Effective hole mass and lattice parameter a for crystals of space group P-43m

We start from a table of 7 crystals of space group P-43m. For each one it gives the effective hole mass and lattice parameter a, as calculated with LDA in the unnamed plane-wave code.

```
crystal	hole mass (mₑ)	a (Å)
Ti3SnC4	1.670	4.7346
Ti3SiC4	1.196	4.5736
Si3SnC4	0.609	4.4917
SiSn3C4	0.502	4.8221
AlB3P4	0.299	4.7509
AlGa3P4	0.245	5.4029
AlIn3P4	0.226	5.7230
```

If we order the crystals by effective hole mass, the lattice parameter a mostly falls along the list. A case that runs against it is Ti3SnC4, whose effective hole mass of 1.670 mₑ exceeds the 0.609 mₑ of Si3SnC4, while its lattice parameter a of 4.7346 Å is larger than the value for Si3SnC4, 4.4917 Å. Looking down the effective hole mass column, the largest value belongs to Ti3SnC4 (1.670 mₑ) and the smallest to AlIn3P4 (0.226 mₑ). The 4 crystals that contain carbon have a mean effective hole mass of 0.994 mₑ. The others have a mean of 0.257 mₑ.